### Calculated distance to the site's neighbours, change in volume per atom and maximum gap near the Fermi level for point defects in crystals that contain titanium

12 point defects in crystals that contain titanium were calculated with PBE in CP2K 2026.2. The table gives their distance to the site's neighbours, change in volume per atom and maximum gap near the Fermi level.

| crystal | crystal structure | defect | mean distance to neighbours (Å) | change in volume (%) | max. gap near the Fermi level (eV) |
|---|---|---|---|---|---|
| TiSiC2 | P3m1 | V-doped, cell of 36 atoms | 1.93 | -0.65 | 0.9 |
| TiSiN2O | Cm | 25% F | 1.95 | -0.25 | 2.0 |
| BaTiO3 | Amm2 | 25% Ni, +1% biaxial strain in the (001) plane | 1.98 | -1.10 | 1.3 |
| HfTiO4 | Pmma | 25% Pd | 2.03 | 0.93 | 1.0 |
| KLaTi2O6 | Amm2 | Hf-doped, cell of 30 atoms | 2.06 | 2.16 | 2.3 |
| La2Ti2O7 | Cmc2_1 | Sc-doped, cell of 44 atoms | 2.06 | 1.63 | 2.9 |
| BaSrTi2O6 | R3m | 16.7% F | 2.20 | 0.71 | 1.9 |
| Ti2Si3C5 | R3m | 16.7% In | 2.22 | 1.66 | 1.1 |
| TiSi2GeN4O2 | P1 | 16.7% Cl | 2.30 | 4.40 | 2.8 |
| TiCdAsP | R3m | 25% O | 2.61 | -0.96 | 1.0 |
| SrTiO3 | cubic perovskite | Rb-doped, cell of 40 atoms | 2.87 | 0.70 | 1.8 |
| K2TiF6 | P-3m1 | Tl-doped, cell of 27 atoms | 3.03 | 2.51 | 4.1 |

Of all entries, TiSi2GeN4O2 with 16.7% Cl reaches the largest change in volume per atom (4.40 %), while BaTiO3 with 25% Ni has the smallest (-1.10 %). The change in volume per atom and the maximum gap near the Fermi level tend to increase together across the table.

Ti2Si3C5 with 16.7% In and TiSiN2O with 25% F go against this: Ti2Si3C5 with 16.7% In has the larger change in volume per atom (1.66 % against -0.25 %), yet its maximum gap near the Fermi level is smaller, 1.1 eV against 2.0 eV. Another case is HfTiO4 with 25% Pd against BaTiO3 with 25% Ni. The change in volume per atom is 0.93 % for HfTiO4 with 25% Pd and -1.10 % for BaTiO3 with 25% Ni, so HfTiO4 with 25% Pd has the larger change in volume per atom. Its maximum gap near the Fermi level, however, is smaller, at 1.0 eV compared with 1.3 eV for BaTiO3 with 25% Ni. Similar change in volume per atom does not mean similar maximum gap near the Fermi level: Sc-doped La2Ti2O7 and Ti2Si3C5 with 16.7% In have 1.63 % and 1.66 %, yet 2.9 eV and 1.1 eV.